Each row of the table is one of 8 single layers. The columns give the minimum direct gap, electron affinity and effective electron mass. These are results of PBEsol calculations in ABINIT. The structures used here come from an earlier relaxation with PBE.

```
crystal,minimum direct gap (eV),electron affinity (eV),electron mass (mₑ)
BN,4.6,1.302,0.923
AlN,3.6,2.489,0.482
GaN,2.5,3.245,0.228
InBr,2.3,2.774,0.278
InI,2.1,2.873,0.233
CuI,2.0,2.753,0.343
CuBr,1.5,3.755,0.412
CuCl,1.5,4.186,0.513
```

Group the crystals by whether they contain nitrogen. There are 3 that do, with a mean minimum direct gap of 3.6 eV. The others have a mean minimum direct gap of 1.9 eV. Compare the electron affinity with the minimum direct gap. Where the electron affinity is larger, the minimum direct gap tends to be smaller. Compare GaN with CuI. GaN has an electron affinity of 3.245 eV, CuI one of 2.753 eV. Still, GaN has a larger minimum direct gap, with 2.5 eV against 2.0 eV.